We ran r2SCAN+D3(BJ) calculations in the unnamed code for 13 crystals that contain sulfur. The table gives the resulting volume per atom and minimum direct gap for each of them.

| crystal | volume per atom (Å³) | minimum direct gap (eV) |
|---|---|---|
| La4S3N2 (Pnnm) | 23.299 | 1.9 |
| InS (R3m) | 26.396 | 1.2 |
| BiSbS3 (C2/m) | 25.839 | 1.3 |
| MoSeS (Pnma) | 19.315 | 1.5 |
| ZrHfS4 (P-3m1) | 22.561 | 1.8 |
| GaInS2 (P6_3mc) | 23.901 | 1.5 |
| SiS2 (CdI2 type) | 18.109 | 2.3 |
| Sb4Te4SeS (P2/m) | 30.372 | 0.2 |
| Mo2Se3S (P-3m1) | 19.794 | 0.8 |
| H4CSN2 (Pmc2_1) | 10.566 | 3.7 |
| W2Se3S (P3m1) | 19.835 | 1.3 |
| Sb4Se3S3 (P2/m) | 26.137 | 0.3 |
| In4Te2SeS (P3m1) | 31.920 | 0.5 |

The largest volume per atom belongs to In4Te2SeS and the smallest volume per atom to H4CSN2, with 31.920 Å³ and 10.566 Å³ respectively. Sorting the table by volume per atom shows that the minimum direct gap mostly goes the other way, so a larger volume per atom tends to go with a smaller minimum direct gap. An exception to this trend shows up with GaInS2 and Mo2Se3S. Although GaInS2 has the larger volume per atom of the two (23.901 Å³ against 19.794 Å³), its minimum direct gap is larger, at 1.5 eV against 0.8 eV. Averaged over the 3 crystals that contain antimony, the volume per atom is 27.449 Å³. For the others it is 21.570 Å³.

Keep in mind that these calculations say nothing about whether every crystal here can be made. Some are known only on paper.